The following table reports calculated distance to the site's neighbours, maximum atomic spin moment and gap between filled and empty levels for 8 ruthenium-doped crystals. The calculations were made with r2SCAN+D3(BJ)-ATM, and the unnamed code was used throughout.

\begin{tabular}{lrrrrr}
\hline
crystal & crystal structure & defect & mean distance to neighbours (Å) & max. spin moment of an atom (μB) & gap between filled and empty levels (eV) \\
\hline
LiNbO3 & R-3 & Ru-doped, cell of 40 atoms & 1.96 & 1.7 & 1.8 \\
KNbO3 & Amm2 & Ru-doped, cell of 40 atoms & 1.97 & 1.6 & 1.3 \\
SnO2 & P4\_2/mnm & Ru-doped, cell of 24 atoms & 2.00 & 1.3 & 0.9 \\
K2TaNbO6 & P4/mmm & Ru-doped, cell of 40 atoms & 1.96 & 1.5 & 0.8 \\
ZrO2 & P4\_2/nmc & Ru-doped, cell of 48 atoms & 1.97 & 1.3 & 0.8 \\
CdTe & zinc blende & Ru-doped, cell of 32 atoms & 2.62 & 1.5 & 0.0 \\
ZnS & P6\_3mc & Ru-doped, cell of 48 atoms & 2.33 & 1.3 & 0.0 \\
MoSe2 & P6\_3/mmc & Ru-doped, cell of 24 atoms & 2.50 & 0.7 & 0.0 \\
\hline
\end{tabular}

- Taking separately the 5 crystals that contain oxygen, one obtains a mean gap between filled and empty levels of 1.1 eV. The remaining crystals give 0.0 eV.
- In general, a larger gap between filled and empty levels is accompanied by a smaller distance to the site's neighbours, though the relation is not strict.
- The tendency does not hold for Ru-doped KNbO3 and Ru-doped K2TaNbO6. With a gap between filled and empty levels of 1.3 eV, Ru-doped KNbO3 lies above Ru-doped K2TaNbO6 at 0.8 eV, yet the distance to the site's neighbours of Ru-doped KNbO3 is larger, with 1.97 Å against 1.96 Å.